Below are volumes per atom for 9 crystals of three elements. These are calculated values, obtained with SevenNet-0 in SevenNet. The atomic mass column is taken from the formula. It was not calculated.

```
crystal,mean atomic mass (u),volume per atom (Å³)
Zn2PdPt (Pmmm),108,14.623
Fe2PdPt (P4/mmm),103,13.896
HgRu3C (Pm-3m),103,13.905
La2TeS2 (I4/mmm),94,30.608
TaSnC2 (P3m1),81,15.254
ZnAlCd (P4mm),68,19.351
LaClO (P4/nmm),63,19.852
HfSiO4 (Cmmm),45,10.289
AlCo2O4 (Imma),30,10.194
```

No clear link between the volume per atom and the mean atomic mass is seen here. Of all crystals listed, La2TeS2 has the largest volume per atom (30.608 Å³) and AlCo2O4 the smallest (10.194 Å³).